For 7 crystals of space group Fmmm, the table reports the density of states near the Fermi level, degree of spin polarisation near the Fermi level and net spin moment per atom. These are calculated values: FLEUR MaX-R8.1 was used with WC throughout. Before these calculations, all structures were relaxed with a different method, PBEsol. The mean atomic mass needs no calculation. It is given by the formula of each crystal.

```
crystal   DOS within 0.2 eV of the Fermi level (states/eV per atom)  degree of spin polarisation (%)  net moment per atom (μB)  mean atomic mass (u)
CoPtB                                                         0.975                               52                     0.351                 88.27
MnHg2Sn2                                                      0.370                               51                     0.182                138.71
Co3Rh2                                                        1.569                               47                     1.192                 76.52
CoPdB                                                         0.852                               45                     0.301                 58.72
MnFe2                                                         1.165                               43                     1.619                 55.54
MnHg2Pb2                                                      0.594                               14                     0.536                174.10
FeNiB                                                         0.860                                7                     0.536                 41.78
```

MnFe2 has the largest net spin moment per atom in this set, 1.619 μB, while MnHg2Sn2 has the smallest, 0.182 μB. There is a tendency, with some exceptions, for the density of states near the Fermi level to be higher in crystals where the net spin moment per atom is larger. Not every pair follows the trend. MnHg2Pb2, whose net spin moment per atom is larger than that of CoPtB (0.536 μB versus 0.351 μB), has a density of states near the Fermi level of 0.594 states/eV per atom, which is lower than the 0.975 states/eV per atom found for CoPtB. For the 3 crystals in the table that contain boron, the net spin moment per atom averages 0.396 μB, while the remaining crystals average 0.882 μB.